I ran PBE+rVV10L calculations in VASP 6.6.1 for 7 crystals of space group P4/mmm and collected their maximum atomic spin moments in the table below. I did not relax the structures with the method used for these numbers. They were relaxed with PBE first. Unlike the other columns, the mean atomic mass follows directly from the formula.

```
crystal,max. spin moment of an atom (μB),mean atomic mass (u)
TaIn6Mo,1.02,120.73
GaFe6Pt,2.58,74.98
MnGa,2.53,62.33
La2AlRuO6,0.59,50.19
Sr2NbRuO6,0.89,46.52
La2AlFeO6,2.10,45.66
Sr2NbFeO6,3.24,42.00
```

In this set, knowing the maximum atomic spin moment of a crystal tells me little about its mean atomic mass.